### Band gaps in crystals of space group C222

Here we collect the band gaps of 19 crystals of space group C222. The values come from calculations with SCAN, run in VASP. Before these calculations, the structures were relaxed with a different method, PBE. The formula alone gives the mean atomic mass. No calculation is needed for it.

```
crystal    band gap (eV)  mean atomic mass (u)
Si2CO6              6.33                  18.2
ZrSi2O6             5.45                  27.0
HfSi2O6             5.30                  36.7
ZrHfSi2O8           4.08                  37.8
Si2SnO6             3.72                  30.1
ZrHfGe2O8           3.23                  45.2
Ge2SnO6             2.86                  40.0
SnC2O6              2.62                  26.5
ZrPb2O6             1.77                  66.8
Al3As2P             1.64                  43.6
Si2GeS6             1.57                  35.7
AuBi8Sb             0.00                 199.1
Ti2NbVSi8           0.00                  38.7
Ta2VSi6             0.00                  64.6
Hf2TiWSi8           0.00                  67.8
AuSn8Sb             0.00                 126.8
Zr2TiWSi8           0.00                  53.2
HfTa2Si6            0.00                  78.8
ZrHfMo2O8           0.00                  49.1
```

Crystals with a larger band gap mostly have a lower mean atomic mass. ZrPb2O6 and Ti2NbVSi8 break the pattern. The band gap is 1.77 eV for ZrPb2O6 and 0.00 eV for Ti2NbVSi8. The mean atomic mass is 66.8 u for ZrPb2O6 and 38.7 u for Ti2NbVSi8, so that of ZrPb2O6 is higher. Crystals that contain oxygen number 10. On average their band gap is 3.54 eV, against 0.36 eV for the others.